# Table of volume per atom, minimum direct gap and lattice parameter c for crystals with the wurtzite structure

For 14 crystals with the wurtzite structure, the volume per atom, minimum direct gap and lattice parameter c were calculated with RPBE using GPAW. The results are given in the table.

| crystal | volume per atom (Å³) | minimum direct gap (eV) | c (Å) |
|---|---|---|---|
| CdTe | 37.564 | 0.65 | 7.754 |
| MgTe | 35.517 | 2.44 | 7.572 |
| AlSb | 30.849 | 0.97 | 7.279 |
| ZnTe | 30.508 | 1.09 | 7.249 |
| InP | 27.088 | 0.50 | 6.955 |
| ZnSe | 24.437 | 1.22 | 6.723 |
| AlAs | 24.114 | 1.69 | 6.698 |
| BeTe | 23.328 | 2.72 | 6.642 |
| SiGe | 22.551 | 0.38 | 6.571 |
| AlP | 21.336 | 2.37 | 6.424 |
| ZnS | 20.921 | 2.09 | 6.377 |
| GaN | 12.409 | 1.49 | 5.331 |
| BP | 11.986 | 2.73 | 5.337 |
| SiC | 10.727 | 3.94 | 5.110 |

The volume per atom ranges from 10.727 Å³ for SiC to 37.564 Å³ for CdTe. With some exceptions, the crystals with a larger volume per atom are also those with a larger lattice parameter c. An exception is GaN: its volume per atom is larger than that of BP (12.409 Å³ against 11.986 Å³), yet its lattice parameter c is smaller (5.331 Å against 5.337 Å). For the 4 crystals that contain tellurium, the mean volume per atom is 31.729 Å³. For the remaining crystals it is 20.642 Å³. The series ZnS 20.921 Å³, ZnSe 24.437 Å³, ZnTe 30.508 Å³ differs only in one element, taken from successive periods of the same group. The volume per atom increases throughout. Measured volumes are generally slightly smaller than those from RPBE, and measured densities slightly higher.